## Table of longitudinal speed of sound, product of resistivity and mean free path and Drude plasma energy for crystals of space group Pm-3m that contain nitrogen

We have now calculated the longitudinal speed of sound, product of resistivity and mean free path and Drude plasma energy for 10 crystals of space group Pm-3m that contain nitrogen, using PBEsol in VASP 6.6.1, and the results are collected in the table.

<table>
<tr><th>crystal</th><th>longitudinal speed of sound (km/s)</th><th>resistivity × mean free path (×10⁻¹⁶ Ω m²)</th><th>Drude plasma energy (eV)</th></tr>
<tr><td>Y3CdN</td><td>5.343</td><td>26.8</td><td>2.260</td></tr>
<tr><td>Y3MgN</td><td>5.669</td><td>20.3</td><td>2.653</td></tr>
<tr><td>Sc3InN</td><td>6.788</td><td>19.9</td><td>2.962</td></tr>
<tr><td>La3InN</td><td>4.363</td><td>19.1</td><td>3.603</td></tr>
<tr><td>CdNi3N</td><td>5.913</td><td>14.1</td><td>3.368</td></tr>
<tr><td>Co3PbN</td><td>4.828</td><td>11.2</td><td>3.167</td></tr>
<tr><td>Mn3GaN</td><td>7.615</td><td>11.0</td><td>3.575</td></tr>
<tr><td>GaCd3N</td><td>3.557</td><td>10.7</td><td>5.108</td></tr>
<tr><td>GaFe3N</td><td>7.581</td><td>9.4</td><td>3.751</td></tr>
<tr><td>V3CdN</td><td>6.179</td><td>8.3</td><td>3.457</td></tr>
</table>

Knowing the product of resistivity and mean free path of a crystal in this table tells us little about its longitudinal speed of sound. Compare Co3PbN and Mn3GaN. Their product of resistivity and mean free path values, 11.2 ×10⁻¹⁶ Ω m² and 11.0 ×10⁻¹⁶ Ω m², are nearly equal, whereas their longitudinal speed of sound values, 4.828 km/s and 7.615 km/s, are clearly apart.